Calculated surface energy and mean nearest-neighbour distance for films with (11-20) faces

For 9 films with (11-20) faces, the surface energy and mean nearest-neighbour distance were calculated at the PBE+D3 level in SIESTA. The results are tabulated below.

| crystal | crystal structure | film | surface energy (J/m²) | mean nearest-neighbour distance (Å) |
|---|---|---|---|---|
| NaBiS2(11-20) | R-3m | 6.0 Å | 0.879 | 2.8105 |
| MgZnTe2(11-20) | P3m1 | 6.6 Å | 0.440 | 2.6851 |
| BaAg2S2(11-20) | P-3m1 | 8.8 Å | 0.715 | 2.6635 |
| ZnTe(11-20) | wurtzite | 8.7 Å | 0.408 | 2.6340 |
| CdHgTeS(11-20) | R3m | 4.4 Å | 0.308 | 2.5925 |
| Cd2PI(11-20) | R3m | 6.5 Å | 0.415 | 2.5845 |
| CdHgSeS(11-20) | R3m | 8.5 Å | 0.426 | 2.5524 |
| MgZnSe2(11-20) | R3m | 4.1 Å | 0.558 | 2.4568 |
| GaAgBrN(11-20) | R3m | 6.7 Å | 0.700 | 2.1465 |

Across these crystals, the surface energy gave no useful indication of the mean nearest-neighbour distance.